Computed work function and density of states near the Fermi level for films that contain aluminium

The following table gives calculated values for 14 films that contain aluminium. The work function and density of states near the Fermi level were computed with BLYP, and all runs were performed with SIESTA. Structural relaxation had been carried out in advance with PBEsol, and the resulting geometries were used as given.

| crystal | crystal structure | film | work function (eV) | DOS within 0.2 eV of the Fermi level (states/eV per atom) |
|---|---|---|---|---|
| Al2CoNi(100) | Pmma | 6.1 Å | 4.244 | 0.59 |
| Al2CuRu(110) | P4/mmm | 4.3 Å | 4.132 | 0.60 |
| Al6Ni5Pd(001) | C2/m | 12.3 Å | 4.092 | 0.45 |
| AlFe2Co(110) | P4/mmm | 5.8 Å | 4.035 | 1.06 |
| AlPd(110) | – | 10 Å, Al at the surface | 3.981 | 0.42 |
| Al5Cu3Ru2(110) | C2/m | 15.9 Å | 3.909 | 0.40 |
| Al4Ni3(001) | C2/m | 13.6 Å | 3.717 | 0.52 |
| AlGa(100) | Cmmm | 18.2 Å | 3.621 | 0.41 |
| ZrAl3(100) | I4/mmm | 10.0 Å | 3.549 | 0.42 |
| Al2Ag3(0001) | – | 12 Å, Al at the surface | 3.539 | 0.33 |
| MgAl2Cu(001) | Cmcm | 7.0 Å | 3.367 | 0.41 |
| AlPb(100) | C2/m | 21.1 Å | 3.276 | 0.47 |
| Sc2ZnAl(110) | Heusler | 7.1 Å | 3.014 | 0.92 |
| MgAl2(10-11) | P-3m1 | 10.1 Å | 3.011 | 0.45 |

- The highest density of states near the Fermi level in the table belongs to AlFe2Co(110) (1.06 states/eV per atom), the lowest to Al2Ag3(0001) (0.33 states/eV per atom).
- A comparison of work function and density of states near the Fermi level across the table reveals no clear trend.
- Sc2ZnAl(110) and MgAl2(10-11) have nearly the same work function (3.014 eV and 3.011 eV) but clearly different values of density of states near the Fermi level (0.92 states/eV per atom and 0.45 states/eV per atom).